# Crystals of space group F-43m: elastic constant C44, formation energy, minimum optical phonon frequency and volume per atom

The following 14 crystals of space group F-43m were calculated with PET-OMAD-S in UPET, and the table gives their elastic constant C44, formation energy, minimum optical phonon frequency and volume per atom.

```
crystal   C44 (GPa)  formation energy (eV/atom)  min. optical phonon at Γ (cm⁻¹)  volume per atom (Å³)
Li2AlPd       47.45                     -0.5087                           204.68                13.734
HfSi5N8      190.30                     -1.1068                           189.06                 9.184
Si5PbN8      245.10                     -0.7049                           187.83                 9.343
Li2GaIr       69.61                     -0.3895                           172.49                12.944
Li2GaPd       49.78                     -0.5374                           157.98                13.581
Li2InPd       36.91                     -0.4917                           142.69                15.722
TaRuW2       122.72                     -0.0539                           132.80                15.586
AgPd2Sn       68.13                     -0.2851                           124.26                16.399
Li2PtSb       62.08                     -0.6745                           121.77                15.467
ScZnAlPd      62.15                     -0.6869                           107.54                15.676
Ca2LiGe        2.58                     -0.2136                           104.38                22.923
LiCuRhBi      28.82                     -0.0787                            93.03                15.646
MgCuPdSn      60.75                     -0.4046                            88.99                16.020
MgAgAuSn      15.34                     -0.2283                            63.34                18.941
```

Crystals with a larger volume per atom tend to have a lower elastic constant C44, though not in every case. AgPd2Sn and Li2AlPd do not follow this tendency. AgPd2Sn has the larger volume per atom (16.399 Å³ against 13.734 Å³), but its elastic constant C44 (68.13 GPa) is higher than that of Li2AlPd (47.45 GPa).